This table holds density and mean nearest-neighbour distance for 9 crystals that contain lead. The values come from LDA calculations run in GPAW 26.7.0. Unlike the other columns, the mean atomic mass comes from the formula and was not calculated.

| crystal | structure | mean atomic mass (u) | density (g/cm³) | mean nearest-neighbour distance (Å) |
|---|---|---|---|---|
| ZrTiPb2O6 | I4mm | 64.9 | 8.36 | 2.0283 |
| Pb3TeSeS | P3m1 | 143.4 | 8.49 | 2.9947 |
| MgPbSeS | P-6m2 | 85.6 | 6.39 | 2.7680 |
| Pb2SeS | P4mm | 131.4 | 8.33 | 2.9141 |
| PbSe | rock salt | 143.1 | 8.66 | 3.0155 |
| NaPb3 | Cu3Au type | 161.1 | 9.81 | 3.3794 |
| PbSnS2 | P4/nmm | 97.5 | 6.79 | 2.8393 |
| Mg2Pb | antifluorite | 85.3 | 5.56 | 2.9165 |
| SiGePb2O8 | C2/m | 53.6 | 8.16 | 1.8674 |

Of all entries, NaPb3 has the highest density (9.81 g/cm³) and Mg2Pb the lowest density (5.56 g/cm³). There is a tendency for the mean atomic mass to be higher in crystals whose density is higher. Compare ZrTiPb2O6 with PbSnS2. With 8.36 g/cm³, ZrTiPb2O6 has a higher density than PbSnS2 (6.79 g/cm³), and still its mean atomic mass of 64.9 u is lower than that of PbSnS2, which is 97.5 u. Although the atoms of PbSnS2 are heavier, it is the less dense of the two, because its volume per atom is 23.835 Å³ compared with 12.903 Å³ for ZrTiPb2O6. A close match in density does not mean a close mean atomic mass: ZrTiPb2O6 (8.36 g/cm³, 64.9 u) and Pb2SeS (8.33 g/cm³, 131.4 u) show this.